**Maximum lasting d-shell moment and Sommerfeld coefficient of crystals of space group P-3m1**

Let us work through a set of 6 crystals of space group P-3m1. Their maximum lasting d-shell moment and Sommerfeld coefficient were calculated with w2dynamics at the PBEsol+DMFT level and are listed below. The structures used here were relaxed beforehand with r2SCAN+D3(BJ). DMFT describes the paramagnet at 600 K.

\begin{tabular}{lrr}
\hline
crystal & max. lasting moment of a d shell (μB) & Sommerfeld coefficient γ (mJ/(K²·mol of atoms)) \\
\hline
VSn3Se8 & 1.4 & 3.8 \\
V3SnSe8 & 0.9 & 3.7 \\
Zr2TiVS8 & 0.9 & 3.5 \\
TaNbS4 & 0.2 & 2.2 \\
NbSn3S8 & 0.4 & 1.5 \\
TaMoS4 & 0.0 & 1.0 \\
\hline
\end{tabular}

The maximum lasting d-shell moment ranges from 0.0 μB for TaMoS4 up to 1.4 μB for VSn3Se8. Now compare maximum lasting d-shell moment with Sommerfeld coefficient. On the whole, the crystals with a larger maximum lasting d-shell moment are also the ones whose Sommerfeld coefficient is larger. An exception appears with NbSn3S8 and TaNbS4. Although NbSn3S8 has the larger maximum lasting d-shell moment (0.4 μB against 0.2 μB), its Sommerfeld coefficient of 1.5 mJ/(K²·mol of atoms) is smaller than the 2.2 mJ/(K²·mol of atoms) of TaNbS4.